What follows is a table of 10 crystals of four elements together with their volume per atom and elastic constant C13. The values are not measured but calculated, using PET-OMat-S as implemented in UPET.

\begin{tabular}{lrrr}
\hline
crystal & structure & volume per atom (Å³) & C13 (GPa) \\
\hline
GaIn7Sb7As & R3m & 34.890 & 21.3 \\
Mg2HgTe2Se & I-4m2 & 32.533 & 31.4 \\
TiNiBi2Te6 & R3 & 30.593 & 32.8 \\
GaIn2SbP2 & P3m1 & 27.593 & 29.1 \\
TiNbAl2Pt4 & P4/mmm & 15.547 & 143.1 \\
Ti2TaRu4W & P4/mmm & 15.100 & 211.3 \\
TiCuIrW & P4mm & 14.609 & 196.4 \\
YScInN3 & P3m1 & 13.073 & 80.9 \\
Al6Ni3PtRu2 & P4/mmm & 13.049 & 130.1 \\
AlGa2BN4 & P-42m & 9.827 & 148.4 \\
\hline
\end{tabular}

Among these crystals the elastic constant C13 is highest for Ti2TaRu4W, at 211.3 GPa, and lowest for GaIn7Sb7As, at 21.3 GPa. The volume per atom and the elastic constant C13 tend to run in opposite directions: where the volume per atom is larger, the elastic constant C13 is mostly lower. The tendency does not hold everywhere. Compared with Al6Ni3PtRu2, Ti2TaRu4W has the larger volume per atom (15.100 Å³ against 13.049 Å³) but an elastic constant C13 that is higher, 211.3 GPa against 130.1 GPa. Another departure occurs between TiNbAl2Pt4 and YScInN3. Here TiNbAl2Pt4 combines the larger volume per atom, 15.547 Å³ as against 13.073 Å³, with an elastic constant C13 of 143.1 GPa that is higher than that of YScInN3 (80.9 GPa). Averaged over the 3 crystals that contain indium, the elastic constant C13 comes to 43.8 GPa, compared with 127.6 GPa for the remainder.